For 14 films that contain strontium, the ionisation energy and mean nearest-neighbour distance were calculated with r2SCAN using the unnamed code, and the results are given in the table.

| crystal | crystal structure | film | ionisation energy (eV) | mean nearest-neighbour distance (Å) |
|---|---|---|---|---|
| SrCl2(110) | fluorite | 17.1 Å | 6.5 | 2.9742 |
| RbSrCO3F(11-20) | P-6m2 | 13.2 Å | 5.6 | 1.8424 |
| Sr2ZrSnO6(100) | P4/mbm | 11.6 Å | 6.2 | 2.1158 |
| SrMg2As2(11-20) | P-3m1 | 17.6 Å | 4.4 | 2.7463 |
| SrZnO2(100) | Pnma | 5.8 Å | 5.2 | 2.0052 |
| Ba6Sr5Ca4S15(100) | – | 11 Å, Ca at the surface | 4.5 | 2.9233 |
| SrTiO3(100) | I4/mcm | 8.3 Å | 6.4 | 1.9973 |
| Sr2TiSnO6(100) | I4/m | 5.6 Å | 5.6 | 2.0068 |
| SrB2C2(101) | I4/mcm | 8.9 Å | 3.6 | 1.7361 |
| Sr3SiO(001) | Pnma | 10.6 Å | 1.9 | 2.6361 |
| SrCaTe2(110) | P4/mmm | 9.7 Å | 4.7 | 3.2164 |
| SrCu2O3(100) | Pmmn | 4.0 Å | 4.5 | 1.9339 |
| Sr5TeSe4(001) | I4/m | 12.6 Å | 4.7 | 3.1168 |
| Sr2TaGaO6(100) | I4/m | 8.3 Å | 6.1 | 2.0202 |

No clear relation between mean nearest-neighbour distance and ionisation energy is apparent in this table.